**Maximum gap near the Fermi level, maximum atomic spin moment, change in volume per atom and distance to the site's neighbours of point defects in crystals that contain scandium**

Calculated values of maximum gap near the Fermi level, maximum atomic spin moment, change in volume per atom and distance to the site's neighbours are reported here for 12 point defects in crystals that contain scandium. They were obtained with VASP at the PBEsol level.

| crystal | crystal structure | defect | max. gap near the Fermi level (eV) | max. spin moment of an atom (μB) | change in volume (%) | mean distance to neighbours (Å) |
|---|---|---|---|---|---|---|
| ScAl7N8 | Cm | 14.3% Hg | 2.00 | 0.19 | 6.405 | 2.2288 |
| ScAuO2 | R-3m | Pb-doped, cell of 28 atoms | 2.24 | 0.09 | 4.302 | 2.4383 |
| ScAlO3 | R3c | Sn-doped, cell of 40 atoms | 3.34 | 0.29 | 4.211 | 2.1629 |
| YSc3Al2N6 | Cm | 8.33% C | 1.60 | 0.30 | 1.700 | 2.2841 |
| ScZnGaO4 | R3m | Cd-doped, cell of 28 atoms | 2.02 | 0.12 | 1.572 | 2.2759 |
| ScAl3O6 | R3 | Ca-doped, cell of 40 atoms | 4.87 | 0.12 | 1.049 | 2.2694 |
| ScNbPb2O6 | Amm2 | 8.33% N | 1.88 | 0.42 | 0.734 | 2.2078 |
| Sc2FeBiO6 | R3 | Co-doped, cell of 40 atoms | 0.56 | 3.93 | -0.279 | 2.0500 |
| Sc3InO6 | Cm | 16.7% Zn | 3.32 | 0.19 | -0.308 | 2.1779 |
| YScF6 | Fm-3m | Zr-doped, cell of 32 atoms | 6.34 | 0.49 | -1.056 | 2.0854 |
| ScTaO4 | Cmmm | P-doped, −3% biaxial strain in the (100) plane, cell of 24 atoms | 0.89 | 0.30 | -1.149 | 2.1845 |
| Sc2SnPbO6 | R3 | Mn-doped, cell of 30 atoms | 0.90 | 3.54 | -1.617 | 2.0405 |

As a rule, though not in every case, the distance to the site's neighbours is smaller for crystals whose maximum atomic spin moment is larger. The trend does not hold for YSc3Al2N6 with 8.33% C and ScAl7N8 with 14.3% Hg. The maximum atomic spin moment is larger for YSc3Al2N6 with 8.33% C (0.30 μB) than for ScAl7N8 with 14.3% Hg (0.19 μB), but the distance to the site's neighbours of YSc3Al2N6 with 8.33% C, 2.2841 Å, is larger than the 2.2288 Å of ScAl7N8 with 14.3% Hg. Another such case involves ScNbPb2O6 with 8.33% N and Sn-doped ScAlO3. Here ScNbPb2O6 with 8.33% N has the larger maximum atomic spin moment (0.42 μB versus 0.29 μB), whereas its distance to the site's neighbours (2.2078 Å) is larger than that of Sn-doped ScAlO3 (2.1629 Å).